For 13 crystals of two elements I computed the density of states near the Fermi level and Fermi velocity with r2SCAN in GPAW 26.7.0, and the results are collected in the table below. These calculations start from structures that had already been relaxed with LDA. The mean atomic mass in the table is not a calculated result but follows directly from the formula.

| crystal | DOS within 0.2 eV of the Fermi level (states/eV per atom) | mean atomic mass (u) | mean Fermi velocity (×10⁵ m/s) |
|---|---|---|---|
| NiPt (R-3m) | 0.7 | 126.89 | 5.22 |
| TiMo (R-3m) | 1.1 | 71.91 | 4.47 |
| TiMo (CsCl type) | 1.6 | 71.91 | 4.64 |
| Ta3Mo (P4/mmm) | 1.0 | 159.70 | 5.81 |
| Ge3C (P3m1) | 0.2 | 57.48 | 4.67 |
| RuSi2 (fluorite) | 0.7 | 52.41 | 6.22 |
| MnTe (NiAs type) | 0.9 | 91.27 | 3.04 |
| IrMo (WC type) | 0.7 | 144.09 | 6.09 |
| NiPt (CsCl type) | 1.4 | 126.89 | 3.77 |
| TiRu (CsCl type) | 0.2 | 74.47 | 7.84 |
| NbSi2 (I4/mmm) | 0.3 | 49.69 | 7.29 |
| NiSi2 (fluorite) | 0.3 | 38.29 | 6.58 |
| TaC (zinc blende) | 0.3 | 96.48 | 7.70 |

Of all the entries, TiRu shows the highest Fermi velocity (7.84 ×10⁵ m/s) and MnTe the lowest (3.04 ×10⁵ m/s). Crystals with a higher density of states near the Fermi level tend to have a lower Fermi velocity, though the trend is not strict. One pair that goes against the trend is RuSi2 and Ge3C. The density of states near the Fermi level is 0.7 states/eV per atom for RuSi2 and 0.2 states/eV per atom for Ge3C, while the Fermi velocity is 6.22 ×10⁵ m/s and 4.67 ×10⁵ m/s, so the Fermi velocity of RuSi2 is higher despite its higher density of states near the Fermi level. TiMo (CsCl type) and MnTe also go against the trend: TiMo (CsCl type) has the higher density of states near the Fermi level (1.6 states/eV per atom against 0.9 states/eV per atom), yet its Fermi velocity is higher, at 4.64 ×10⁵ m/s compared with 3.04 ×10⁵ m/s for MnTe. The 3 crystals that contain silicon have a mean Fermi velocity of 6.70 ×10⁵ m/s, against 5.33 ×10⁵ m/s for the rest.